## Results for crystals of space group I4/mmm that contain molybdenum: basal-plane Drude plasma energy and c-axis product of resistivity and mean free path

Each row gives the calculated basal-plane Drude plasma energy and c-axis product of resistivity and mean free path for one of 17 crystals of space group I4/mmm that contain molybdenum. The calculations used PBEsol, run in VASP 6.6.1.

```
crystal	basal-plane Drude plasma energy (eV)	c-axis product of resistivity and mean free path (×10⁻¹⁶ Ω m²)
Ta2Mo	7.6	9.422
Ti2MoN3	8.1	8.531
Al3Mo2	4.5	13.959
Ta2Mo3	7.5	9.075
Nb2Mo3	7.6	8.824
Ti2MoCN2	7.6	21.508
W3Mo2	7.9	7.591
Ta3Mo2	7.7	9.107
W2Mo3	8.1	6.995
Pt3Mo	5.8	13.979
ZrMo2CN2	6.0	12.042
RuMo2	7.7	6.164
TiMo2	7.1	14.146
NbMo2	7.7	8.883
WMo2	8.2	6.442
LaMo2B2	4.9	58.189
Al4CuMo	4.1	18.193
```

The largest c-axis product of resistivity and mean free path in the table belongs to LaMo2B2 (58.189 ×10⁻¹⁶ Ω m²), the smallest to RuMo2 (6.164 ×10⁻¹⁶ Ω m²). Crystals with a higher basal-plane Drude plasma energy tend to have a smaller c-axis product of resistivity and mean free path. The trend does not hold for Ti2MoCN2 against Al3Mo2. Although Ti2MoCN2 has a higher basal-plane Drude plasma energy, 7.6 eV compared with 4.5 eV, its c-axis product of resistivity and mean free path of 21.508 ×10⁻¹⁶ Ω m² is larger than the 13.959 ×10⁻¹⁶ Ω m² of Al3Mo2.